### Crystals that contain tellurium, calculated densities

For 13 crystals that contain tellurium we calculated the densities with PET-OMat-S in UPET. The values are set out in the following table. The mean atomic mass is not a calculated result: it follows directly from the chemical formula.

```
crystal     structure  mean atomic mass (u)  density (g/cm³)
Cd4TeSe3         Amm2                101.77              5.4
Zn2TeSe        Pmn2_1                 84.33              5.3
Cd4TeSe3         Pmm2                101.77              5.4
MnCdTe2        Pmn2_1                105.64              5.1
Zn4Te2SeS       P-42m                 78.47              5.1
IrTeSe             Cm                132.93              9.9
Na2LiTe3         Cmcm                 72.62              3.9
Sc2GeTe4         Cmme                 96.13              5.4
Hg4Te2SeS       P-42m                146.07              7.4
Pb6TeSe5        P-6m2                147.14              6.4
Nb2Te           P-3m1                104.47              8.4
Zn2Cd2TeS3       Pmm2                 72.42              4.8
Zn4Te2SeS          C2                 78.47              5.1
```

At the top of the range for density is IrTeSe, with 9.9 g/cm³. At the bottom is Na2LiTe3, with 3.9 g/cm³. On the whole, crystals with a higher mean atomic mass also have a higher density. Compare MnCdTe2 with Sc2GeTe4: mean atomic mass 105.64 u against 96.13 u, density 5.1 g/cm³ against 5.4 g/cm³. Here the higher mean atomic mass comes with a lower density, contrary to the tendency. Although the atoms of MnCdTe2 are heavier than those of Sc2GeTe4, MnCdTe2 is less dense. The reason is its larger volume per atom, 34.11 Å³ compared with 29.45 Å³. MnCdTe2 and Nb2Te are almost level on mean atomic mass, at 105.64 u and 104.47 u, yet the density is 5.1 g/cm³ for the one and 8.4 g/cm³ for the other.